### Status of the formation energy and longitudinal speed of sound calculations for crystals of space group P3m1 that contain selenium

I have now computed formation energy and longitudinal speed of sound for 13 crystals of space group P3m1 that contain selenium with r2SCAN, running GPAW 26.7.0, and the results are collected in the following table.

| crystal | formation energy (eV/atom) | longitudinal speed of sound (km/s) |
|---|---|---|
| Mg3HgSe2S2 | -1.2203 | 4.354 |
| ZnCdSeS | -0.8187 | 4.290 |
| Zn2CdSe3 | -0.7927 | 4.098 |
| ZnCdSe2 | -0.7741 | 3.917 |
| Zn3HgSe4 | -0.6806 | 3.874 |
| Zn2Hg2SeS3 | -0.5626 | 3.788 |
| ZnHgSeS | -0.5643 | 3.704 |
| ZnCdHgSe3 | -0.5987 | 3.493 |
| ZnHgSe2 | -0.5303 | 3.449 |
| Cd2TeSe | -0.6409 | 3.365 |
| Pb3TeSeS | -0.6040 | 3.315 |
| HgCdSe2 | -0.5142 | 3.218 |
| Sn3TeSeS | -0.3470 | 3.195 |

Broadly, a crystal with a higher formation energy has a lower longitudinal speed of sound in these results. I note an exception in Zn2Hg2SeS3 compared with Cd2TeSe: its formation energy is higher (-0.5626 eV/atom versus -0.6409 eV/atom), while its longitudinal speed of sound is higher (3.788 km/s versus 3.365 km/s).

I also found ZnHgSeS and Pb3TeSeS to go against the trend. The formation energy of ZnHgSeS is higher, at -0.5643 eV/atom compared with -0.6040 eV/atom for Pb3TeSeS, but its longitudinal speed of sound is higher, at 3.704 km/s against 3.315 km/s. Among these results, Sn3TeSeS has the lowest longitudinal speed of sound (3.195 km/s) and Mg3HgSe2S2 the highest longitudinal speed of sound (4.354 km/s).